## Table of net spin moments per atom for crystals of two elements

The net spin moments per atom of 13 crystals of two elements were obtained from rSCAN calculations run in VASP, and the results are tabulated here. The crystal structures had been relaxed with PBE before these calculations. The mean atomic mass was taken from the formula and was not calculated.

```json
[
  {"crystal": "Co3Rh (Cu3Au type)", "net moment per atom (μB)": 1.707, "mean atomic mass (u)": 70},
  {"crystal": "Co5Cu (Cm)", "net moment per atom (μB)": 1.480, "mean atomic mass (u)": 60},
  {"crystal": "CoPt (P4/mmm)", "net moment per atom (μB)": 1.225, "mean atomic mass (u)": 127},
  {"crystal": "NbMn (Cmmm)", "net moment per atom (μB)": 1.117, "mean atomic mass (u)": 74},
  {"crystal": "FePd3 (I4/mmm)", "net moment per atom (μB)": 1.043, "mean atomic mass (u)": 94},
  {"crystal": "TaMn (Cmmm)", "net moment per atom (μB)": 0.871, "mean atomic mass (u)": 118},
  {"crystal": "Ni2Pd (Immm)", "net moment per atom (μB)": 0.628, "mean atomic mass (u)": 75},
  {"crystal": "CoTc (C2/m)", "net moment per atom (μB)": 0.485, "mean atomic mass (u)": 78},
  {"crystal": "In2Fe (Fmmm)", "net moment per atom (μB)": 0.000, "mean atomic mass (u)": 95},
  {"crystal": "NiO (R-3m)", "net moment per atom (μB)": 0.000, "mean atomic mass (u)": 37},
  {"crystal": "MnO2 (P4_2nm)", "net moment per atom (μB)": 0.000, "mean atomic mass (u)": 29},
  {"crystal": "VO2 (P4_2nm)", "net moment per atom (μB)": 0.000, "mean atomic mass (u)": 28},
  {"crystal": "FeSn2 (I4/mcm)", "net moment per atom (μB)": 0.000, "mean atomic mass (u)": 98}
]
```

In this set of crystals, the net spin moment per atom gave no clear indication of the mean atomic mass. Averaged over the 3 crystals that contain oxygen, the net spin moment per atom was 0.000 μB. For the rest it was 0.856 μB.